This table collects the density, longitudinal speed of sound, Debye temperature and volume per atom of 9 crystals of 5 elements. The values come from PET-MAD-S 1.6+D3(BJ) calculations carried out in UPET.

```
crystal	density (g/cm³)	longitudinal speed of sound (km/s)	elastic Debye temperature (K)	volume per atom (Å³)
Zr2Zn4SiGeN8 (P1)	5.7	6.808	513.4	11.99
V4AlGaBi2O16 (P1)	6.0	4.997	399.8	11.30
Ti2PdPtSiGe (P-4m2)	8.2	5.460	364.9	16.79
BaSrCa2N2Cl2 (R3m)	3.9	5.162	362.6	21.62
AlGa3In2AsP5 (P1)	4.4	5.418	361.2	22.06
AlGaIn2As2P2 (Fmm2)	4.7	4.960	316.0	23.84
Ga3In3Sb2As2P2 (Pmm2)	5.3	4.320	266.7	26.19
Ga6In6Sb9As2P (P1)	5.6	3.922	234.6	29.46
Cd2Cu3AgGe2Te8 (C2)	6.1	3.489	187.4	28.98
```

Zr2Zn4SiGeN8 shows the highest longitudinal speed of sound of the set, 6.808 km/s, and Cd2Cu3AgGe2Te8 the lowest, 3.489 km/s. The Debye temperature and the longitudinal speed of sound broadly increase together across the table. Compare V4AlGaBi2O16 and AlGa3In2AsP5. The Debye temperature is higher for V4AlGaBi2O16 (399.8 K) than for AlGa3In2AsP5 (361.2 K), while the longitudinal speed of sound is lower for V4AlGaBi2O16 (4.997 km/s) than for AlGa3In2AsP5 (5.418 km/s).